### Crystals of four elements compared by effective hole mass and formation energy

Below are 14 crystals of four elements. For each, the table gives effective hole mass and formation energy, calculated with r2SCAN in GPAW.

\begin{tabular}{lrr}
\hline
crystal & hole mass (mₑ) & formation energy (eV/atom) \\
\hline
Al3Ga3In2As8 (C2) & 0.172 & -0.488 \\
YSc4InN6 (Cm) & 0.437 & -1.733 \\
CsKGe2I6 (R3m) & 0.188 & -1.035 \\
AlGa3SbP3 (R3m) & 0.210 & -0.428 \\
Al4In2P5N (Cm) & 0.273 & -0.543 \\
Cd4Te2SeS (P3m1) & 0.261 & -0.641 \\
HfSi2SnO8 (Immm) & 1.559 & -2.644 \\
AlGa2Sb2As (Imm2) & 0.117 & -0.320 \\
AlInCu2O4 (P2/m) & 1.141 & -1.718 \\
ZnCd9Hg2S12 (Cm) & 0.360 & -0.738 \\
Cd5PbSe3S3 (P3m1) & 0.461 & -0.716 \\
CaTiAl2O6 (R32) & 1.029 & -3.113 \\
Hf2SnPb3O9 (Amm2) & 0.762 & -2.366 \\
TaNbAl2O8 (Cm) & 2.753 & -3.142 \\
\hline
\end{tabular}

The highest formation energy belongs to AlGa2Sb2As (-0.320 eV/atom). The lowest formation energy belongs to TaNbAl2O8 (-3.142 eV/atom). There is a tendency here. Crystals with a larger effective hole mass mostly show a lower formation energy. Al4In2P5N goes against this. Its effective hole mass is larger than that of CsKGe2I6, 0.273 mₑ against 0.188 mₑ. Yet its formation energy is higher: -0.543 eV/atom against -1.035 eV/atom. Split the table in two. The 5 crystals that contain oxygen average -2.597 eV/atom in formation energy, the others -0.738 eV/atom.